Crystals that contain copper and their shear modulus, Debye temperature and Poisson's ratio

The shear modulus, Debye temperature and Poisson's ratio of 10 crystals that contain copper follow. They were calculated with UPET 0.3.1, using PET-OMAD-S.

```
crystal	structure	shear modulus (GPa)	elastic Debye temperature (K)	Poisson's ratio
Ba2CuBrO2	R-3m	13.00	185.88	0.36
Cu2HgPbSeS3	P1	16.14	186.59	0.38
TiZnCuAgS4	I-4	20.03	266.85	0.38
Cu3PS4	Pm	25.13	316.32	0.36
TiAl4Cu	P4/nmm	28.41	369.94	0.35
GaCuSeS	Cc	30.12	298.90	0.32
Ga2CuPSeS	C222_1	34.81	330.63	0.30
Al4Cu	I4/mmm	35.14	410.61	0.32
Ti3Ta3Cu2Ru4	P-3m1	42.54	265.09	0.40
CaCu4Pt	P-6m2	49.50	316.57	0.31
```

In most cases a higher Poisson's ratio goes with a lower Debye temperature. This is a tendency, not a law. Compare TiZnCuAgS4 and Ba2CuBrO2. The Poisson's ratio of TiZnCuAgS4 is higher: 0.38 against 0.36. But its Debye temperature is higher: 266.85 K against 185.88 K. Al4Cu has the highest Debye temperature in the table, 410.61 K. Ba2CuBrO2 has the lowest Debye temperature, 185.88 K.